We report the effective electron mass, band gap, effective hole mass and density of 7 crystals of four elements, calculated at the r2SCAN-L level with VASP 6.6.1.

| crystal | structure | electron mass (mₑ) | band gap (eV) | hole mass (mₑ) | density (g/cm³) |
|---|---|---|---|---|---|
| Na2AlBSe4 | I-4 | 0.25 | 3.12 | 0.559 | 3.64 |
| Mg2ScCuS4 | I-42m | 1.04 | 2.07 | 2.134 | 2.74 |
| AlAg2BSe4 | I-4 | 0.16 | 1.58 | 0.829 | 5.36 |
| HfTi2SiC4 | P3m1 | 0.69 | 0.81 | 1.213 | 5.57 |
| MgZnGe2As4 | I-4 | 0.06 | 0.59 | 0.121 | 4.67 |
| Ga2CdSiAs4 | I-42m | 0.05 | 0.56 | 0.105 | 5.09 |
| AlGaInN3 | I4mm | 0.51 | 0.31 | 0.749 | 6.39 |

In broad terms, the band gap tends to be smaller where the density is higher. One exception is AlAg2BSe4 relative to MgZnGe2As4. The density is 5.36 g/cm³ for AlAg2BSe4 and 4.67 g/cm³ for MgZnGe2As4, but the band gap of AlAg2BSe4, 1.58 eV, is larger than the 0.59 eV of MgZnGe2As4. Across the table, the band gap spans from 0.31 eV in AlGaInN3 up to 3.12 eV in Na2AlBSe4.